Calculated values of electron affinity and surface energy are given below for 11 films with (11-20) faces. All were obtained with LDA in CP2K.

| crystal | crystal structure | film | electron affinity (eV) | surface energy (J/m²) |
|---|---|---|---|---|
| KScO2(11-20) | R-3m | 4.8 Å | 1.67 | 1.49 |
| ZnCdTe2(11-20) | P3m1 | 4.4 Å | 3.08 | 0.29 |
| Pb2SeS(11-20) | R3m | 4.2 Å | 3.54 | 0.35 |
| AlGaB2N4(11-20) | P3m1 | 4.3 Å | 3.71 | 1.60 |
| AlInAs2(11-20) | P3m1 | 4.1 Å | 3.76 | 0.60 |
| GaInSbN(11-20) | R3m | 3.9 Å | 3.78 | 0.40 |
| HgZnTe2(11-20) | R3m | 8.9 Å | 3.94 | 0.29 |
| CsICl2(11-20) | R-3m | 15.0 Å | 4.02 | 0.16 |
| ZnCdSe2(11-20) | P3m1 | 8.3 Å | 4.12 | 0.38 |
| Cd2TeSe(11-20) | P3m1 | 8.9 Å | 4.15 | 0.31 |
| SiGe2Pb(11-20) | P3m1 | 8.3 Å | 4.44 | 0.86 |

For the crystals listed, the surface energy shows no clear dependence on the electron affinity.